### Crystals of space group P-6m2: formation energy and density of states near the Fermi level

Below are the formation energy and density of states near the Fermi level of 12 crystals of space group P-6m2. The calculations used PBE as implemented in VASP 6.6.1. Unlike the other columns, the mean atomic mass is fixed by the formula alone.

| crystal | formation energy (eV/atom) | mean atomic mass (u) | DOS within 0.2 eV of the Fermi level (states/eV per atom) |
|---|---|---|---|
| CoAg3 | 0.249 | 95.64 | 0.72 |
| NiRu5 | 0.043 | 94.01 | 1.00 |
| CaY6Au | 0.012 | 96.31 | 1.88 |
| Al6NiAg | −0.014 | 41.06 | 0.51 |
| Zr6BiSb | −0.289 | 109.76 | 1.20 |
| NbMoSiC | −0.372 | 57.24 | 0.46 |
| Mn3Al3Ir2 | −0.377 | 78.78 | 0.60 |
| LiYGa4 | −0.506 | 62.46 | 0.10 |
| BaLaZn2Ge2 | −0.596 | 92.04 | 0.44 |
| Zr4ZnAlC2 | −0.633 | 60.16 | 0.65 |
| Nb3CN2 | −0.885 | 53.12 | 0.42 |
| Na2NbZnO4 | −1.812 | 33.53 | 0.13 |

Compared pair by pair, the crystal whose density of states near the Fermi level is higher usually has the higher mean atomic mass too. Al6NiAg and LiYGa4 run counter to this tendency. The density of states near the Fermi level of Al6NiAg (0.51 states/eV per atom) exceeds that of LiYGa4 (0.10 states/eV per atom), whereas the mean atomic mass of Al6NiAg (41.06 u) is lower than that of LiYGa4 (62.46 u). Zr4ZnAlC2 is another exception: it has the higher density of states near the Fermi level (0.65 states/eV per atom against 0.44 states/eV per atom for BaLaZn2Ge2), yet its mean atomic mass is lower (60.16 u against 92.04 u). CaY6Au has the highest density of states near the Fermi level in the table, 1.88 states/eV per atom, and LiYGa4 has the lowest density of states near the Fermi level, 0.10 states/eV per atom.